## Phosphorus-doped crystals: maximum atomic spin moment and gap between filled and empty levels

The table lists maximum atomic spin moment and gap between filled and empty levels for 10 phosphorus-doped crystals. All values were calculated with PBEsol in VASP.

| crystal | crystal structure | defect | max. spin moment of an atom (μB) | gap between filled and empty levels (eV) |
|---|---|---|---|---|
| C | – | P-doped, sheet, cell of 32 atoms | 0.07 | 0.119 |
| BaS | rock salt | P-doped, cell of 32 atoms | 0.29 | 0.000 |
| TiSn3S8 | R-3m | P-doped, cell of 24 atoms | 0.29 | 0.000 |
| MgZnCdO3 | P3m1 | P-doped, cell of 36 atoms | 0.29 | 0.000 |
| ThHfSi2O8 | I-4m2 | P-doped, cell of 36 atoms | 0.30 | 0.641 |
| K2Se | I4/mmm | P-doped, +1.5% biaxial strain in the (001) plane, cell of 24 atoms | 0.31 | 0.173 |
| SnO2 | P4_2/mnm | P-doped, cell of 24 atoms | 0.35 | 0.000 |
| TiSiGeSnO8 | Imm2 | P-doped, cell of 36 atoms | 0.37 | 0.572 |
| SiGeO4 | P2_1 | P-doped, cell of 24 atoms | 0.37 | 1.222 |
| SiO2 | P4_2/mnm | P-doped, cell of 24 atoms | 0.40 | 0.660 |

Maximum atomic spin moment and gap between filled and empty levels go together, as a rule. A larger maximum atomic spin moment mostly comes with a larger gap between filled and empty levels. Compare P-doped SnO2 with P-doped C. The maximum atomic spin moment is 0.35 μB for P-doped SnO2 and 0.07 μB for P-doped C. The gap between filled and empty levels is 0.000 eV and 0.119 eV. So P-doped SnO2 has the larger maximum atomic spin moment and yet the smaller gap between filled and empty levels. The 4 crystals that contain silicon have a mean gap between filled and empty levels of 0.774 eV. The others average 0.049 eV.